Computed values for manganese-doped crystals: maximum atomic spin moment and gap between filled and empty levels

The following table gives calculated values for 10 manganese-doped crystals: the maximum atomic spin moment and gap between filled and empty levels, obtained with PBE in CP2K.

```
crystal    crystal structure                                                                defect  max. spin moment of an atom (μB)  gap between filled and empty levels (eV)
MgZnCdO3                P3m1                                            Mn-doped, cell of 24 atoms                              4.74                                     0.000
Si                   diamond                                            Mn-doped, cell of 54 atoms                              3.71                                     0.000
GaN                 wurtzite  Mn-doped, +4.5% biaxial strain in the (0001) plane, cell of 36 atoms                              3.88                                     0.254
MgZnO2                  P3m1                                            Mn-doped, cell of 36 atoms                              4.74                                     0.287
TiVO3                    R-3                                            Mn-doped, cell of 40 atoms                              4.52                                     0.285
ScBiO3                   R3c                                            Mn-doped, cell of 30 atoms                              3.87                                     1.086
MgZn5O6                   R3                                            Mn-doped, cell of 24 atoms                              4.73                                     0.000
YF3                ReO3 type                                            Mn-doped, cell of 32 atoms                              3.92                                     0.000
ScFeBi2O6                 R3                                            Mn-doped, cell of 40 atoms                              4.14                                     0.510
RuP2                    Pnnm                                            Mn-doped, cell of 24 atoms                              1.27                                     0.020
```

Comparing the maximum atomic spin moment with the gap between filled and empty levels, no clear pattern appears in these data. Although Mn-doped GaN and Mn-doped ScBiO3 are nearly equal in maximum atomic spin moment, 3.88 μB against 3.87 μB, they differ clearly in gap between filled and empty levels, 0.254 eV against 1.086 eV.